Crystals that contain niobium: mean nearest-neighbour distance and formation energy

PBEsol calculations in CP2K 2026.2 supplied the mean nearest-neighbour distance and formation energy of the 18 crystals that contain niobium in the following table.

| crystal | structure | mean nearest-neighbour distance (Å) | formation energy (eV/atom) |
|---|---|---|---|
| NbVO5 | Pmn2_1 | 1.772 | -2.46 |
| Sc2TaNbO8 | P2 | 1.946 | -3.25 |
| NbRu3O8 | Cmmm | 1.960 | -1.50 |
| TaNbAg2O6 | C2 | 1.987 | -1.96 |
| NbSbO4 | Cmmm | 2.040 | -1.92 |
| ScNbPb2O6 | P4/mmm | 2.146 | -2.31 |
| Ba2SrCaNb2O9 | P-3m1 | 2.160 | -2.91 |
| TiNbC2 | P4/mmm | 2.186 | -0.82 |
| Cs2TaNbO6 | Fm-3m | 2.217 | -2.44 |
| LaNbPb2O6 | P4/mmm | 2.258 | -1.89 |
| Nb2Se5 | C2/m | 2.405 | -0.33 |
| NbVMo2Se8 | P2/m | 2.502 | -0.47 |
| NbS | WC type | 2.513 | -1.11 |
| NbWSi3Ge | Cm | 2.642 | -0.40 |
| NbAl6W | Cmmm | 2.695 | -0.24 |
| Rb3NbSe4 | I-42m | 2.778 | -0.96 |
| NbAl | P4/mmm | 2.822 | -0.28 |
| ScNbPb4 | I422 | 3.014 | 0.05 |

Sorting the table by mean nearest-neighbour distance shows the formation energy increasing for the most part. Cs2TaNbO6 and NbRu3O8 do not fit the pattern. With 2.217 Å, Cs2TaNbO6 has a larger mean nearest-neighbour distance than NbRu3O8 with 1.960 Å, yet the formation energy of Cs2TaNbO6 (-2.44 eV/atom) is lower than that of NbRu3O8 (-1.50 eV/atom). ScNbPb2O6 and TiNbC2 are close in mean nearest-neighbour distance, at 2.146 Å and 2.186 Å, yet distinctly apart in formation energy, at -2.31 eV/atom and -0.82 eV/atom.